Elemental crystals: density and volume per atom

Calculated density and volume per atom for 8 elemental crystals follow. Method: r2SCAN, program: VASP 6.6.1.

```json
[
  {"crystal": "Hg", "structure": "diamond", "density (g/cm³)": 8.54, "volume per atom (Å³)": 38.99},
  {"crystal": "Ge", "structure": "fcc", "density (g/cm³)": 6.35, "volume per atom (Å³)": 19.00},
  {"crystal": "V", "structure": "Pm-3m", "density (g/cm³)": 5.90, "volume per atom (Å³)": 14.34},
  {"crystal": "B", "structure": "Pm-3n", "density (g/cm³)": 2.96, "volume per atom (Å³)": 6.06},
  {"crystal": "Mg", "structure": "P3_121", "density (g/cm³)": 1.80, "volume per atom (Å³)": 22.36},
  {"crystal": "Na", "structure": "P2_1/m", "density (g/cm³)": 1.01, "volume per atom (Å³)": 37.81},
  {"crystal": "Li", "structure": "Pm-3m", "density (g/cm³)": 0.57, "volume per atom (Å³)": 20.28},
  {"crystal": "H", "structure": "Cmmm", "density (g/cm³)": 0.12, "volume per atom (Å³)": 14.22}
]
```

Within these crystals, volume per atom says little about density. Density follows from two numbers, the mean atomic mass in u and the volume per atom in Å³. Their ratio times 1.6605 is the density in g/cm³. Compare V and H: volume per atom nearly equal at 14.34 Å³ and 14.22 Å³, density well apart at 5.90 g/cm³ and 0.12 g/cm³.